# Values of formation energy and mean nearest-neighbour distance for crystals of space group P6_3/mmc

Calculations with LDA in VASP 6.6.1 gave formation energy and mean nearest-neighbour distance for 12 crystals of space group P6_3/mmc. The table collects the results. The mean atomic mass is not a calculated result. It follows from the formula.

```
crystal   mean atomic mass (u)  formation energy (eV/atom)  mean nearest-neighbour distance (Å)
GaInO3                    46.5                       -2.10                                 1.97
CaCuP                     44.9                       -0.95                                 2.51
Mg2PtSi                   67.9                       -0.67                                 2.62
SrIn2                    105.8                       -0.57                                 3.05
Ru2Si                     76.7                       -0.17                                 2.46
AlInTe3                  104.9                       -0.16                                 2.76
PrMg2Cu9                  63.5                       -0.13                                 2.52
Cu3Au                     96.9                       -0.04                                 2.54
MgTl3                    159.4                       -0.01                                 3.27
CsK2                      70.4                       -0.01                                 4.49
Tl3Pb                    205.1                        0.01                                 3.37
BP                        20.9                        0.02                                 1.84
```

At 4.49 Å, CsK2 has the largest mean nearest-neighbour distance in the table. At the other end stands BP, with 1.84 Å. Crystals with a larger mean nearest-neighbour distance mostly have a higher mean atomic mass as well. The rule has exceptions. Compare CsK2 with SrIn2. The mean nearest-neighbour distance of CsK2 is larger: 4.49 Å against 3.05 Å. The mean atomic mass of CsK2 is lower: 70.4 u against 105.8 u.